Calculated band gaps for crystals that contain barium

I calculated the band gaps of 12 crystals that contain barium with HSE06. The program used was the unnamed code. The results are collected in the table. The crystal structures had been relaxed with r2SCAN before these calculations. Unlike the other values, the mean atomic mass is not a result of the calculations. It is taken from the formula.

| crystal | structure | mean atomic mass (u) | band gap (eV) |
|---|---|---|---|
| Ba2TiSnO6 | Fm-3m | 53.7 | 4.48 |
| Ba2ZrTiO6 | Fm-3m | 51.0 | 3.87 |
| BaTiO3 | R3m | 46.6 | 3.96 |
| Ba2ScHfO6 | Fm-3m | 59.4 | 0.00 |
| Ba2ScTiO6 | Fm-3m | 46.3 | 0.00 |
| BaAu5 | P6/mmm | 187.0 | 0.00 |
| Ba2ScZrO6 | Fm-3m | 50.7 | 0.00 |
| BaPtSi3 | I4mm | 83.3 | 0.00 |
| BaTiO3 | Amm2 | 46.6 | 3.74 |
| Ba2HfTiO6 | P4/mmm | 59.7 | 3.30 |
| Ba2ZrHfO6 | P4/mmm | 64.0 | 4.83 |
| BaSnO3 | cubic perovskite | 60.8 | 2.51 |

- A similar mean atomic mass does not mean a similar band gap. BaTiO3 (R3m) and Ba2ScTiO6 show this with a mean atomic mass of 46.6 u and 46.3 u, but a band gap of 3.96 eV and 0.00 eV.
- Knowing the mean atomic mass of a crystal in this table does not help much to guess its band gap.
- I split the table into two groups. The 3 crystals that contain scandium have a mean band gap of 0.00 eV. For the rest, the mean is 2.97 eV.